Here are 6 films that contain germanium. For each I give the ionisation energy, minimum direct gap and electron affinity as I calculated them at the PBEsol+D3(BJ) level with GPAW 26.7.0. Before these calculations I had relaxed the crystal structures with PBEsol.

| crystal | crystal structure | film | ionisation energy (eV) | minimum direct gap (eV) | electron affinity (eV) |
|---|---|---|---|---|---|
| CaGeN2(110) | I-42d | 7.7 Å | 4.59 | 2.03 | 2.57 |
| Ge3Sn(11-20) | P3m1 | 8.3 Å, H-capped | 4.62 | 1.25 | 3.51 |
| GeTe2O6(010) | P2_1/c | 6.9 Å | 6.53 | 2.70 | 3.89 |
| Si2GeC(010) | Cm | 6.8 Å | 4.99 | 0.43 | 4.69 |
| GeO2(100) | P4_12_12 | 5.0 Å | 8.42 | 3.65 | 4.83 |
| SiGeO4(100) | C2/m | 13.1 Å | 6.15 | 0.33 | 5.99 |

I get the highest ionisation energy for GeO2(100) (8.42 eV) and the lowest ionisation energy for CaGeN2(110) (4.59 eV). There is a loose tendency for crystals with a larger electron affinity to have a higher ionisation energy too. An exception I noticed is Si2GeC(010): its electron affinity of 4.69 eV is above the 3.89 eV of GeTe2O6(010), but its ionisation energy, 4.99 eV, is lower than the 6.53 eV I get for GeTe2O6(010). Among the 3 crystals that contain oxygen, the mean ionisation energy is 7.03 eV, compared with 4.73 eV for the remaining ones.